### Crystals that contain aluminium: maximum atomic spin moments

Maximum atomic spin moments of 12 crystals that contain aluminium, from LDA calculations in SIESTA. Before these calculations, all structures were relaxed with PBE. Mean atomic mass follows from the formula, not from the calculations.

```
crystal              max. spin moment of an atom (μB)  mean atomic mass (u)
Al2Ni9Pd (P4/mmm)                                 0.5                 57.39
Al5Co3Ir2 (P-6m2)                                 1.4                 69.61
TiAl2Ir (I4/mmm)                                  1.0                 73.51
Al5Co3Ni2 (P-6m2)                                 1.7                 42.91
Al3FeCo4 (P4/mmm)                                 2.8                 46.57
Al2CoNi (P4/mmm)                                  0.2                 42.90
TiAl2Rh (I4/mmm)                                  1.0                 51.19
Al2CoPt (P4/mmm)                                  0.6                 76.99
TiAl2Co (I4/mmm)                                  0.7                 40.19
Ta4Al7Co (Imm2)                                   0.3                 80.97
Al7Co2Ni2Cu4 (P3m1)                               1.4                 45.22
Al5CoNi3Ru (Amm2)                                 0.2                 47.10
```

In this table, maximum atomic spin moment does not follow mean atomic mass in any clear way. Mean atomic mass hardly separates Al5Co3Ni2 and Al2CoNi (42.91 u, 42.90 u), but maximum atomic spin moment does (1.7 μB, 0.2 μB).